### The mean nearest-neighbour distance and formation energy of some crystals that contain titanium

This table covers 9 crystals that contain titanium. For each one it gives the mean nearest-neighbour distance and formation energy. We calculated these with HSE06, using the unnamed plane-wave code.

```
crystal      structure  mean nearest-neighbour distance (Å)  formation energy (eV/atom)
TiAlAg2           Cmcm                                 2.80                     -0.0102
Ti2NbMoN2         Imm2                                 2.04                     -0.9704
HfTiTe2          P-62m                                 2.83                     -0.7643
Ti2N         CdI2 type                                 2.08                     -1.3980
Ti3Ir            Pm-3n                                 2.56                     -0.6143
Ti2AlC            R-3m                                 2.29                     -0.8017
TiTaAlC         P6_3mc                                 2.30                     -0.8005
Zr4Ti4Ag3Hg       I4mm                                 2.86                     -0.0763
Ti2Nb             Cmcm                                 2.76                      0.1075
```

The formation energy and the mean nearest-neighbour distance tend to rise together. A crystal with a higher formation energy usually has a larger mean nearest-neighbour distance too. Compare Ti2Nb with HfTiTe2. The formation energy is higher for Ti2Nb (0.1075 eV/atom) than for HfTiTe2 (-0.7643 eV/atom). But the mean nearest-neighbour distance of Ti2Nb (2.76 Å) is smaller than that of HfTiTe2 (2.83 Å). The largest mean nearest-neighbour distance belongs to Zr4Ti4Ag3Hg, with 2.86 Å. The smallest mean nearest-neighbour distance belongs to Ti2NbMoN2, with 2.04 Å.